## Crystals of space group P-4m2 that contain oxygen: calculated lattice parameter a and band gap

The values in the table below are the lattice parameter a and band gap of 12 crystals of space group P-4m2 that contain oxygen, calculated with PBE using SIESTA 5.4.2.

```
crystal  a (Å)  band gap (eV)
BiVO4     3.48           0.00
GeSn3O8   4.05           0.23
ZrHfO4    3.62           4.15
NbInO4    3.55           1.92
ZrTiO4    3.52           2.35
NbAlO4    3.41           2.10
ScTaO4    3.52           2.55
HfTiO4    3.51           2.35
Mn3IrO    3.89           0.00
HfGeO4    3.48           0.71
TiTaO4    3.49           0.00
HfSnO4    3.62           1.48
```

The band gap and the lattice parameter a do not seem to be connected in any obvious way here.